**Band gaps of crystals of space group P3m1 that contain tellurium**

Logged here are 10 crystals of space group P3m1 that contain tellurium with their band gaps, computed at the r2SCAN level using VASP. Before these calculations, all structures were relaxed with PBE. No calculation was needed for the mean atomic mass, which is fixed by the formula. Whether every crystal here can actually be made is not something these calculations tell us. Some are known only on paper.

| crystal | band gap (eV) | mean atomic mass (u) |
|---|---|---|
| MnZnTeO | 0.00 | 66 |
| Hg2TeSe | 0.00 | 152 |
| ZnCdHgTe3 | 0.43 | 127 |
| Cd4Te2SeS | 0.47 | 102 |
| Ge2SnTeSe2 | 0.54 | 92 |
| Cd2TeSe | 0.61 | 108 |
| ZnHgSnTe3 | 0.63 | 128 |
| BeCdTeSe | 0.76 | 82 |
| Zn2TeSe | 0.92 | 84 |
| Zn3CdTe4 | 1.34 | 102 |

Zn2TeSe 0.92 eV, Cd2TeSe 0.61 eV, Hg2TeSe 0.00 eV: here one element moves down its group whilst the others stay fixed, and each step brings a fall in band gap. Band gap and mean atomic mass do not appear to be connected in any clear way across these crystals.